Results for crystals of two elements: formation energy, mean nearest-neighbour distance and density

The table below lists the formation energy, mean nearest-neighbour distance and density of 9 crystals of two elements, calculated with MACE-MPA-0 in MACE 0.3.16. Unlike the other columns, the mean atomic mass requires no calculation, as it is fixed by the formula.

| crystal | formation energy (eV/atom) | mean nearest-neighbour distance (Å) | density (g/cm³) | mean atomic mass (u) |
|---|---|---|---|---|
| Si5Sn (P-6m2) | 0.103 | 2.413 | 3.1 | 43.19 |
| AlCu (Cmmm) | -0.048 | 2.531 | 5.4 | 45.26 |
| ZrGa2 (Cmmm) | -0.579 | 2.796 | 7.1 | 76.89 |
| Nb3Te4 (P6_3/m) | -0.501 | 2.817 | 7.1 | 112.73 |
| VCo2 (CdI2 type) | 0.067 | 2.489 | 8.1 | 56.27 |
| SrTl2 (P6_3/mmc) | -0.345 | 3.202 | 8.5 | 165.46 |
| V2W (cubic Laves) | -0.046 | 2.621 | 11.0 | 95.24 |
| PdBi (NiAs type) | -0.331 | 2.864 | 11.3 | 157.70 |
| Pd3Ir (Cu3Au type) | 0.150 | 2.765 | 14.2 | 127.87 |

Crystals with a higher formation energy generally have a smaller mean nearest-neighbour distance, although the trend is not without exceptions. The tendency does not hold for SrTl2 and ZrGa2. The formation energy is -0.345 eV/atom for SrTl2 and -0.579 eV/atom for ZrGa2, while the mean nearest-neighbour distance is 3.202 Å and 2.796 Å respectively, so the mean nearest-neighbour distance of SrTl2 is larger. Pd3Ir and AlCu provide a further counter-example. The formation energy is higher for Pd3Ir than for AlCu, at 0.150 eV/atom and -0.048 eV/atom respectively, whereas the mean nearest-neighbour distance of Pd3Ir (2.765 Å) is larger than that of AlCu (2.531 Å). The formation energy ranges from -0.579 eV/atom for ZrGa2 to 0.150 eV/atom for Pd3Ir.